The table lists density of states near the Fermi level, formation energy and lattice parameter a for 8 crystals of space group P-62m that contain silicon, calculated with LDA in VASP 6.6.1.

| crystal | DOS within 0.2 eV of the Fermi level (states/eV per atom) | formation energy (eV/atom) | a (Å) |
|---|---|---|---|
| HfIrSi | 0.469 | -1.1119 | 6.37 |
| Pd2Si | 0.199 | -0.7590 | 6.43 |
| Ti3Co3Si2Ge | 0.740 | -0.8183 | 5.93 |
| HfOsSi | 0.431 | -0.8872 | 6.55 |
| Ti3Ir3Si2Ge | 0.699 | -0.9032 | 6.24 |
| Ti3Pd3Si2Ge | 0.529 | -0.8384 | 6.37 |
| Pt6SiGe2 | 0.208 | -0.4772 | 6.59 |
| PdPtSi | 0.177 | -0.7625 | 6.40 |

The largest lattice parameter a belongs to Pt6SiGe2 (6.59 Å), the smallest to Ti3Co3Si2Ge (5.93 Å). A higher density of states near the Fermi level tends to go with a smaller lattice parameter a.

Against this tendency, the density of states near the Fermi level of HfOsSi exceeds that of PdPtSi (0.431 states/eV per atom against 0.177 states/eV per atom), while its lattice parameter a is larger: 6.55 Å against 6.40 Å. The 3 entries that contain titanium average 6.18 Å in lattice parameter a, against 6.47 Å for all other entries.